**Results for crystals of two elements: elastic constant C44, elastic constant C11 and maximum zone-centre phonon frequency without LO shift**

The table lists the elastic constant C44, elastic constant C11 and maximum zone-centre phonon frequency without LO shift of 12 crystals of two elements, calculated with MACE-MPA-0 in MACE.

| crystal | C44 (GPa) | C11 (GPa) | max. phonon at Γ, no LO shift (cm⁻¹) |
|---|---|---|---|
| V7Co (I4/mmm) | 46 | 273.15 | 257.6 |
| V7Mn (I4/mmm) | 44 | 273.44 | 299.8 |
| CuIr (WC type) | 67 | 443.68 | 214.7 |
| CoPt (P4/mmm) | 137 | 439.56 | 189.6 |
| FeIr7 (Fm-3m) | 248 | 603.07 | 194.5 |
| Ir3Si (Cu3Au type) | 148 | 473.47 | 160.0 |
| NbMo (CsCl type) | 38 | 470.34 | 226.1 |
| NaF (rock salt) | 28 | 76.12 | 203.8 |
| Li9Sn4 (P6_3/mmc) | 14 | 54.45 | 380.5 |
| Ti2Zn (P6_3/mmc) | 53 | 197.92 | 222.8 |
| Fe2Pd (I4/mmm) | 77 | 240.28 | 218.6 |
| TaC (WC type) | 40 | 473.54 | 384.9 |

Of all entries, the maximum zone-centre phonon frequency without LO shift of TaC was highest (384.9 cm⁻¹), and that of Ir3Si was lowest (160.0 cm⁻¹). Elastic constant C44 and maximum zone-centre phonon frequency without LO shift tended to move in opposite directions: where the elastic constant C44 was higher, the maximum zone-centre phonon frequency without LO shift was mostly lower.

One exception was V7Co: its elastic constant C44 was higher than that of NaF (46 GPa against 28 GPa), yet its maximum zone-centre phonon frequency without LO shift was higher (257.6 cm⁻¹ against 203.8 cm⁻¹). Of the entries, 3 contain iridium. Their mean maximum zone-centre phonon frequency without LO shift was 189.7 cm⁻¹, compared with 264.9 cm⁻¹ for the others.